Notes on films that contain tellurium: electron affinity and ionisation energy

This table lists the electron affinity and ionisation energy of 14 films that contain tellurium. All values were calculated with PBE in SIESTA. The crystal structures were relaxed beforehand with a different method, PBEsol.

```
crystal,crystal structure,film,electron affinity (eV),ionisation energy (eV)
MgCd3Te2S2(11-20),R3m,4.3 Å,3.233,5.768
MgZnTe2(11-20),R3m,4.4 Å,2.592,5.585
Zn5TeSe3S(010),Imm2,4.0 Å,2.762,5.198
CdHg2Te3(11-20),P3m1,4.6 Å,3.274,5.134
ZnCdTe2(11-20),R3m,6.6 Å,3.311,5.128
Cd3HgTe3Se(11-20),R3m,6.8 Å,3.581,5.115
MgHg4Te5(100),I-4m2,9.2 Å,3.950,5.090
MnCdTe2(11-20),P3m1,9.0 Å,4.251,4.824
NbBiTe4(100),Pmn2_1,5.7 Å,4.317,4.714
HgPb3Te3Se(010),Amm2,12.1 Å,3.557,4.616
Pb3TeSe2(010),P2_1/m,6.6 Å,3.869,4.409
CdSiTeC(11-20),P3m1,5.8 Å,4.290,4.381
Tl5Bi3Sb2Te10(11-20),–,"11 Å, Sb at the surface",4.239,4.274
LaSbTe(100),P4/nmm,8.7 Å,3.971,4.142
```

Of all crystals here, NbBiTe4(100) has the largest electron affinity: 4.317 eV. MgZnTe2(11-20) has the smallest electron affinity: 2.592 eV. Compare the electron affinity with the ionisation energy. On the whole, a larger electron affinity comes with a lower ionisation energy.

Compare NbBiTe4(100) with LaSbTe(100). The electron affinity is 4.317 eV for NbBiTe4(100) and 3.971 eV for LaSbTe(100). By the tendency, you would expect the opposite of what we find: the ionisation energy of NbBiTe4(100) is higher, 4.714 eV against 4.142 eV. The same happens with MgHg4Te5(100) and HgPb3Te3Se(010). MgHg4Te5(100) has a larger electron affinity than HgPb3Te3Se(010) (3.950 eV vs. 3.557 eV). But the ionisation energy of MgHg4Te5(100) is higher: 5.090 eV vs. 4.616 eV. The 3 crystals that contain zinc have a mean electron affinity of 2.888 eV. For the others the mean is 3.867 eV.